**Table of calculated defect formation energy and outward shift of the neighbours: point defects in crystals that contain germanium**

The table below lists the defect formation energy and outward shift of the neighbours of 9 point defects in crystals that contain germanium. All values were calculated with PET-OMat-S+D3(BJ) in UPET.

<table>
<tr><th>crystal</th><th>crystal structure</th><th>defect</th><th>defect formation energy (eV)</th><th>mean outward shift of neighbours (Å)</th></tr>
<tr><td>Si3Ge3N8</td><td>Imm2</td><td>Si vacancy (6-fold site), cell of 27 atoms</td><td>9.068</td><td>0.369</td></tr>
<tr><td>MgZnGe2Sb4</td><td>I-4</td><td>Sb-on-Zn antisite, cell of 32 atoms</td><td>1.331</td><td>0.286</td></tr>
<tr><td>Si2GeN4</td><td>Pm</td><td>Ge-on-Si antisite (site 3 of 4), cell of 28 atoms</td><td>2.376</td><td>0.079</td></tr>
<tr><td>HfSiGe2Sn4O16</td><td>Fmmm</td><td>Sn vacancy (site 1 of 2), cell of 23 atoms</td><td>11.143</td><td>0.043</td></tr>
<tr><td>ZnGeP2</td><td>I-42d</td><td>Zn-on-Ge antisite, cell of 32 atoms</td><td>1.052</td><td>0.001</td></tr>
<tr><td>RuGe</td><td>CsCl type</td><td>Ru vacancy, cell of 31 atoms</td><td>1.658</td><td>-0.075</td></tr>
<tr><td>Ge5SnN8</td><td>Pm</td><td>N vacancy (site 5 of 8), cell of 27 atoms</td><td>0.978</td><td>-0.097</td></tr>
<tr><td>CsGeIBr2</td><td>Amm2</td><td>Br-on-I antisite, cell of 30 atoms</td><td>-0.412</td><td>-0.101</td></tr>
<tr><td>Zn2GeSnO6</td><td>R3</td><td>Ge-on-Sn antisite, cell of 40 atoms</td><td>-0.048</td><td>-0.131</td></tr>
</table>

Of the crystals in the table, the Si vacancy in Si3Ge3N8 has the largest outward shift of the neighbours, at 0.369 Å, and the Ge-on-Sn antisite in Zn2GeSnO6 has the smallest, at -0.131 Å. The defect formation energy and the outward shift of the neighbours mostly move in the same direction. A crystal with a higher defect formation energy usually also has a larger outward shift of the neighbours. Comparing the Sn vacancy in HfSiGe2Sn4O16 with the Sb-on-Zn antisite in MgZnGe2Sb4 shows an exception. The defect formation energy of the Sn vacancy in HfSiGe2Sn4O16 is higher (11.143 eV against 1.331 eV), while its outward shift of the neighbours is smaller (0.043 Å against 0.286 Å). Taking the 3 crystals that contain silicon as one group, their mean outward shift of the neighbours is 0.164 Å. The remaining crystals have a mean of -0.020 Å.